# Calculated distance to the site's neighbours and density of states near the Fermi level for aluminium-doped crystals

This table covers 12 aluminium-doped crystals. It shows distance to the site's neighbours and density of states near the Fermi level. These were computed with PBE, using VASP.

\begin{tabular}{lrrrr}
\hline
crystal & crystal structure & defect & mean distance to neighbours (Å) & DOS within 0.4 eV of the Fermi level (states/eV per atom) \\
\hline
Fe & I4/mmm & Al-doped, cell of 32 atoms & 2.54 & 1.26 \\
Co2Si & Pnma & Al-doped, cell of 24 atoms & 2.45 & 1.00 \\
FeCoSi4 & R-3m & Al-doped, cell of 24 atoms & 2.52 & 0.43 \\
CoSi2 & I4/mmm & Al-doped, −1.2\% biaxial strain in the (001) plane, cell of 24 atoms & 2.37 & 0.40 \\
TaSiC2 & P6\_3mc & Al-doped, cell of 32 atoms & 2.04 & 0.33 \\
Re2PbO6 & R-3m & Al-doped, cell of 27 atoms & 1.92 & 0.31 \\
Co3NiSi8 & Pm-3m & Al-doped, cell of 24 atoms & 2.38 & 0.31 \\
LiMg3Ag4 & Im-3m & Al-doped, cell of 32 atoms & 2.81 & 0.31 \\
CoNi2RuSi8 & P4/mmm & Al-doped, cell of 24 atoms & 2.57 & 0.26 \\
ZnAu & CsCl type & Al-doped, cell of 32 atoms & 2.72 & 0.24 \\
W2MoSi6 & C2/m & Al-doped, cell of 27 atoms & 2.65 & 0.17 \\
Si7C & Amm2 & Al-doped, cell of 32 atoms & 2.37 & 0.14 \\
\hline
\end{tabular}

Density of states near the Fermi level does not tell us much about distance to the site's neighbours here. There is no clear pattern. Al-doped Fe has the highest density of states near the Fermi level, at 1.26 states/eV per atom. Al-doped Si7C has the lowest, at 0.14 states/eV per atom.